### Table of density of states near the Fermi level, maximum atomic spin moment and substitution energy for titanium-doped crystals

Using PBE+D3(BJ) in VASP, we calculate the density of states near the Fermi level, maximum atomic spin moment and substitution energy for each of 8 titanium-doped crystals. The table shows the values.

| crystal | crystal structure | defect | DOS within 0.4 eV of the Fermi level (states/eV per atom) | max. spin moment of an atom (μB) | substitution energy (eV) |
|---|---|---|---|---|---|
| LuNbSe4 | P-6m2 | Ti-doped, −1% biaxial strain in the (0001) plane, cell of 24 atoms | 0.7 | 0.028 | -0.3 |
| NbMoS4 | P-6m2 | Ti-doped, cell of 24 atoms | 0.4 | 0.152 | -0.1 |
| NbSbS4 | P-6m2 | Ti-doped, cell of 24 atoms | 0.5 | 0.307 | -0.1 |
| ZrCl3 | P6_3/mcm | Ti-doped, cell of 24 atoms | 0.3 | 0.515 | 0.4 |
| NbVS4 | P-6m2 | Ti-doped, cell of 24 atoms | 0.6 | 0.869 | -0.8 |
| VSbS4 | P-6m2 | Ti-doped, cell of 24 atoms | 0.5 | 0.978 | -1.2 |
| VSbSe4 | P-6m2 | Ti-doped, cell of 24 atoms | 0.5 | 1.061 | -1.1 |
| LaBr2 | P6_3/mmc | Ti-doped, cell of 24 atoms | 0.6 | 1.401 | 1.8 |

Ti-doped LuNbSe4 gives the smallest maximum atomic spin moment we find in this table, 0.028 μB, while Ti-doped LaBr2 gives the largest maximum atomic spin moment, 1.401 μB. The maximum atomic spin moment does not follow the substitution energy in any clear way in this set. Among the crystals that contain niobium, 4 in all, the mean maximum atomic spin moment is 0.339 μB. For the rest it is 0.989 μB. The report treats neutral defects and gives their energies for atom exchange with the pure elements.